Density of states near the Fermi level and work function of films with (110) faces

Here you find 9 films with (110) faces, each with its density of states near the Fermi level and work function. These numbers come from WC calculations run in GPAW 26.7.0. The crystal structures had been relaxed with PBEsol before these calculations.

| crystal | crystal structure | film | DOS within 0.2 eV of the Fermi level (states/eV per atom) | work function (eV) |
|---|---|---|---|---|
| AlGaAu(110) | – | 11 Å, Al at the surface | 0.3 | 4.6 |
| TaNbC2(110) | P4/mmm | 8.9 Å | 0.4 | 3.6 |
| Ga2RhRu(110) | Heusler | 10.6 Å | 0.5 | 4.8 |
| CoSi2(110) | – | 10 Å, Co at the surface | 0.5 | 4.7 |
| LaPbSe2(110) | – | 8 Å, Pb at the surface | 0.5 | 3.7 |
| ScAl(110) | CsCl type | 11.8 Å | 0.6 | 3.8 |
| TiRu(110) | – | 9 Å, Ti at the surface | 0.7 | 4.6 |
| W(110) | bcc | 8.9 Å | 0.7 | 4.9 |
| WMoN(110) | I4_1md | 6.0 Å | 0.8 | 4.3 |

The work function is largest for W(110) (4.9 eV) and smallest for TaNbC2(110) (3.6 eV). The density of states near the Fermi level does not follow the work function in any clear way in this set.